Calculated distance to the site's neighbours, maximum atomic spin moment and maximum gap near the Fermi level are given for 6 phosphorus-doped crystals that contain oxygen. The calculations used PBEsol and were run in GPAW 26.7.0.

| crystal | crystal structure | defect | mean distance to neighbours (Å) | max. spin moment of an atom (μB) | max. gap near the Fermi level (eV) |
|---|---|---|---|---|---|
| Ba2ZrSnO6 | P4/mmm | P-doped, cell of 40 atoms | 2.3798 | 0.255 | 0.6 |
| ZrO2 | P4_2/nmc | P-doped, cell of 24 atoms | 2.3722 | 0.220 | 1.4 |
| Ge2N2O | Cmc2_1 | P-doped, cell of 30 atoms | 2.2809 | 0.296 | 1.1 |
| Si3GeO8 | Cmmm | P-doped, cell of 24 atoms | 2.1312 | 0.335 | 0.7 |
| SiO2 | P4_2/mnm | P-doped, cell of 24 atoms | 2.0840 | 0.337 | 1.3 |
| ZrHfGe2O8 | I-4 | P-doped, cell of 24 atoms | 1.8031 | 0.128 | 1.1 |

The distance to the site's neighbours and the maximum atomic spin moment show no consistent trend with respect to each other here.